Table of defect formation energy and maximum shift of a host atom for lithium interstitials

The defect formation energy and maximum shift of a host atom of 13 lithium interstitials were calculated with SevenNet-l3i5, using SevenNet 0.13.0, and are given in the table.

```
crystal          crystal structure                                                                       defect  defect formation energy (eV)  max. shift of a host atom (Å)
ZnSb2O4                   P4_2/mbc                                            Li interstitial, cell of 29 atoms                          -0.2                           0.80
Ba2ZrHfO6                   P4/mmm                                            Li interstitial, cell of 31 atoms                           1.1                           0.40
BaS2                          C2/c                                            Li interstitial, cell of 25 atoms                          -0.6                           0.37
MgZnO2                        R-3m  Li interstitial, +2.4% biaxial strain in the (0001) plane, cell of 29 atoms                           1.8                           0.34
LiNbO2                    P6_3/mmc    Li interstitial, +1% biaxial strain in the (0001) plane, cell of 33 atoms                           0.7                           0.30
CaSe                     rock salt                                            Li interstitial, cell of 33 atoms                          -0.2                           0.25
TiO2                          Pbcn                                            Li interstitial, cell of 25 atoms                          -1.0                           0.21
Si2GeO6                         C2                                            Li interstitial, cell of 37 atoms                          -1.0                           0.18
Sc3Al3GaIn4BN12                 P3                                            Li interstitial, cell of 25 atoms                           0.2                           0.16
Si2N2O                      Cmc2_1                                            Li interstitial, cell of 31 atoms                          -0.1                           0.15
GaAlN2                        P3m1                                            Li interstitial, cell of 37 atoms                           1.6                           0.13
Si7Ge                        P-43m                                            Li interstitial, cell of 33 atoms                           0.0                           0.07
AlF3                     ReO3 type                                            Li interstitial, cell of 33 atoms                           0.0                           0.05
```

Maximum shift of a host atom is largest for the Li interstitial in ZnSb2O4 (0.80 Å) and smallest for the Li interstitial in AlF3 (0.05 Å). Between defect formation energy and maximum shift of a host atom the table shows no evident link. For the 3 crystals that contain aluminium, mean maximum shift of a host atom is 0.11 Å. For all others it is 0.31 Å.